Volume per atom, transverse speed of sound, Poisson's ratio and shear modulus across crystals of four elements

For each of 12 crystals of four elements, the table shows the volume per atom, transverse speed of sound, Poisson's ratio and shear modulus. These are calculated values (MACE-MPA-0, MACE).

\begin{tabular}{lrrrrr}
\hline
crystal & structure & volume per atom (Å³) & transverse speed of sound (km/s) & Poisson's ratio & shear modulus (GPa) \\
\hline
Zr2Hf2SeS7 & Cm & 24.2 & 2.2 & 0.24 & 23.7 \\
Zn5TeSeS3 & R3m & 22.7 & 2.3 & 0.31 & 24.3 \\
Mg2BeSeS2 & P3m1 & 21.6 & 2.4 & 0.38 & 14.8 \\
Eu3Zn6As4P2 & C2/m & 21.4 & 2.3 & 0.28 & 32.5 \\
KInP2O7 & C2 & 16.8 & 2.1 & 0.29 & 13.0 \\
RbNiP3O9 & R3 & 15.7 & 3.2 & 0.19 & 29.6 \\
K2TaBiO6 & Amm2 & 14.5 & 3.1 & 0.21 & 60.9 \\
ZrHf2NbO8 & P2 & 14.2 & 2.4 & 0.38 & 37.6 \\
La2ZrTiO7 & Cmc2\_1 & 14.1 & 2.8 & 0.33 & 44.3 \\
TiFeCoNi & Pmm2 & 12.3 & 2.7 & 0.36 & 53.0 \\
Sc2TiInO6 & R3 & 11.9 & 3.6 & 0.32 & 62.3 \\
FeCoW4B4 & C2/m & 10.4 & 3.8 & 0.28 & 203.8 \\
\hline
\end{tabular}

The range of volume per atom runs from 10.4 Å³ for FeCoW4B4 up to 24.2 Å³ for Zr2Hf2SeS7. Where the shear modulus is higher, the volume per atom is usually smaller. The tendency does not hold for Zn5TeSeS3 and KInP2O7. With 24.3 GPa, Zn5TeSeS3 has a higher shear modulus than KInP2O7 (13.0 GPa), while its volume per atom, 22.7 Å³, is larger than that of KInP2O7 (16.8 Å³). Averaged over the 3 crystals that contain selenium, the volume per atom is 22.8 Å³. For the others it is 14.6 Å³.